A table of zinc vacancies and their defect formation energy and maximum shift of a host atom

Here we look at 12 zinc vacancies. For each one, the table gives the defect formation energy and maximum shift of a host atom, calculated with PET-OMat-S using UPET.

| crystal | crystal structure | defect | defect formation energy (eV) | max. shift of a host atom (Å) |
|---|---|---|---|---|
| MgZn2S3 | R3m | Zn vacancy (site 1 of 4), cell of 35 atoms | 3.98 | 0.09 |
| Zn2SeS | R3m | Zn vacancy (next to 1 S and 3 Se), cell of 27 atoms | 3.27 | 0.16 |
| MgZnO2 | P3m1 | Zn vacancy, cell of 35 atoms | 5.59 | 0.27 |
| Zn3Te2Se | P3m1 | Zn vacancy (site 4 of 6), cell of 35 atoms | 1.92 | 0.22 |
| CaZn2P2 | P-3m1 | Zn vacancy, cell of 29 atoms | 1.94 | 0.12 |
| ZnCdSeS | Pmc2_1 | Zn vacancy, cell of 31 atoms | 3.42 | 0.28 |
| NaZnAs | P4/nmm | Zn vacancy, cell of 23 atoms | 1.24 | 0.10 |
| Ta4Zn5 | I4/mmm | Zn vacancy (14-fold site), cell of 26 atoms | 1.55 | 0.11 |
| ZnS | wurtzite | Zn vacancy, −0.5% biaxial strain in the (0001) plane, cell of 35 atoms | 4.04 | 0.05 |
| ZnNi | P4/mmm | Zn vacancy, cell of 31 atoms | 1.98 | 0.06 |
| MgZn2Cd2Te5 | R3m | Zn vacancy (site 1 of 2), cell of 29 atoms | 2.25 | 0.26 |
| CdZnS2 | P3m1 | Zn vacancy (site 2 of 2), cell of 31 atoms | 3.83 | 0.14 |

If you compare the maximum shift of a host atom with the defect formation energy, no clear pattern shows up in this table. Of all the crystals in the table, the Zn vacancy in ZnCdSeS has the largest maximum shift of a host atom, 0.28 Å, and the Zn vacancy in ZnS has the smallest, 0.05 Å. If you take only the 3 crystals that contain cadmium, their maximum shift of a host atom averages 0.23 Å, compared with 0.13 Å for the rest.